### Crystals of space group Imm2 that contain sulfur: lattice parameter a and formation energy

In the following table, 8 crystals of space group Imm2 that contain sulfur are compared by their lattice parameter a and formation energy. These values come from calculations with rev-vdW-DF2 in CP2K.

| crystal | a (Å) | formation energy (eV/atom) |
|---|---|---|
| ZrW3Se2S6 | 3.291 | -0.9746 |
| VW3Se2S6 | 3.213 | -0.9087 |
| W3MoSe2S6 | 3.212 | -0.9038 |
| ReMo3S8 | 3.172 | -0.9004 |
| W2TeS3 | 3.268 | -0.7430 |
| Zn3TeSeS | 4.098 | -0.6179 |
| Cd3TeSeS | 4.422 | -0.5248 |
| Hg3TeSeS | 4.470 | -0.1142 |

Of the crystals in the table, Hg3TeSeS has the largest lattice parameter a, at 4.470 Å, and ReMo3S8 has the smallest lattice parameter a, at 3.172 Å. There is a general tendency for the formation energy and the lattice parameter a to rise together, so a higher formation energy usually comes with a larger lattice parameter a. An exception is ReMo3S8: its formation energy is higher than that of ZrW3Se2S6 (-0.9004 eV/atom against -0.9746 eV/atom), yet its lattice parameter a is smaller (3.172 Å against 3.291 Å). For Zn3TeSeS 4.098 Å, Cd3TeSeS 4.422 Å, Hg3TeSeS 4.470 Å, where only one element is replaced by the next one down its group, the lattice parameter a goes up with each step. Taking only the 4 crystals that contain tellurium, the mean lattice parameter a comes out as 4.064 Å, compared with 3.222 Å for the remaining ones.